Calculated change in volume per atom and distance to the site's neighbours of point defects in crystals that contain antimony

This table summarises the change in volume per atom and distance to the site's neighbours of 11 point defects in crystals that contain antimony. Each value comes from a PBEsol calculation run in the unnamed code.

| crystal | crystal structure | defect | change in volume (%) | mean distance to neighbours (Å) |
|---|---|---|---|---|
| Al5In2Sb6As | Cm | Pb-doped, cell of 28 atoms | 2.7 | 2.931 |
| GaInSb2 | R3m | 25% Te | 4.2 | 2.925 |
| GaIn3Sb3P | Pmm2 | Sn-doped, cell of 32 atoms | 2.0 | 2.844 |
| ZnSb | Pbca | 6.25% Ga | 0.7 | 2.783 |
| GaCdSbSe | R3m | Te-doped, cell of 52 atoms | 0.7 | 2.768 |
| Ga3Sb2As | I-4m2 | 11.1% Se | 0.7 | 2.620 |
| KSbO3 | R-3 | Ca-doped, cell of 40 atoms | -1.1 | 2.569 |
| Zn2Sn2SbAs3 | C2 | Au-doped, cell of 32 atoms | 0.4 | 2.537 |
| Al2SbAs | P3m1 | 16.7% Zn | -0.9 | 2.485 |
| Al6SbAs5 | P3m1 | Si-doped, cell of 48 atoms | -0.5 | 2.426 |
| Ga3InSbAs3 | Cm | 16.7% C | -7.5 | 2.096 |

At 2.931 Å, the distance to the site's neighbours of Pb-doped Al5In2Sb6As is the largest in the set. At the other end, Ga3InSbAs3 with 16.7% C has a distance to the site's neighbours of 2.096 Å. Crystals with a larger change in volume per atom generally have a larger distance to the site's neighbours as well, although the trend is not without exceptions. Compare Si-doped Al6SbAs5 with Ca-doped KSbO3: the former has the larger change in volume per atom, at -0.5 % against -1.1 %, but its distance to the site's neighbours of 2.426 Å is smaller than the 2.569 Å of Ca-doped KSbO3. The mean distance to the site's neighbours is 2.516 Å among the 6 crystals that contain arsenic and 2.778 Å among the rest.